Calculations with LDA, run in GPAW 26.7.0, gave the volume per atom and density of 10 crystals of space group R-3m, which are listed in the table. Unlike the other columns, the mean atomic mass did not come from the calculations. It followed directly from the formula.

```
crystal,volume per atom (Å³),density (g/cm³),mean atomic mass (u)
TaWC2,10.4,15.57,97
TaMoC2,10.3,12.08,75
CoRh,11.8,11.35,81
TaCrC2,9.4,11.31,64
TaCo12Mo3,10.9,11.15,73
PtGe,20.3,10.96,134
InAgS2,18.5,6.43,72
MgSn,22.8,5.22,72
KTlTeCl6,25.6,4.21,65
Ca2P,32.1,1.92,37
```

Across the table, the volume per atom was generally smaller for crystals whose density was higher. Against this tendency, TaWC2 had a higher density than TaCrC2 (15.57 g/cm³ against 11.31 g/cm³) but a volume per atom that was larger (10.4 Å³ against 9.4 Å³). TaWC2 took up more volume per atom than TaCrC2 and was still denser. The reason was the mean atomic mass, which was 97 u for TaWC2 and 64 u for TaCrC2. The largest volume per atom in the table was found for Ca2P (32.1 Å³), the smallest volume per atom for TaCrC2 (9.4 Å³).